### Table of formation energy and net spin moment per atom for crystals of space group P2

For this part of the report, 11 crystals of space group P2 were calculated with PBEsol in the unnamed plane-wave code, and their formation energy and net spin moment per atom are given in the table.

| crystal | formation energy (eV/atom) | net moment per atom (μB) |
|---|---|---|
| CrMoBi4 | 0.4126 | 0.000 |
| CoCu2Ag | 0.2588 | 0.377 |
| Mg6CoNi2 | -0.0568 | 0.087 |
| MnFe3Ni7Pt5 | -0.1625 | 1.194 |
| Mn2Fe2Ni7Pt5 | -0.1767 | 1.171 |
| HfMn3Fe3Ge6 | -0.3413 | 0.742 |
| HfMn3Fe3SiGe5 | -0.3634 | 0.724 |
| HfMn3Fe3Si6 | -0.5849 | 0.637 |
| Na6VWO8 | -2.0211 | 0.062 |
| MgMnW2O8 | -2.2428 | 0.417 |
| HfTi2VO8 | -3.0090 | 0.083 |

Sorting the crystals by net spin moment per atom did not bring them into any recognisable order of formation energy. For the 5 crystals that contain iron, the mean net spin moment per atom came to 0.894 μB, compared with 0.171 μB for all the others.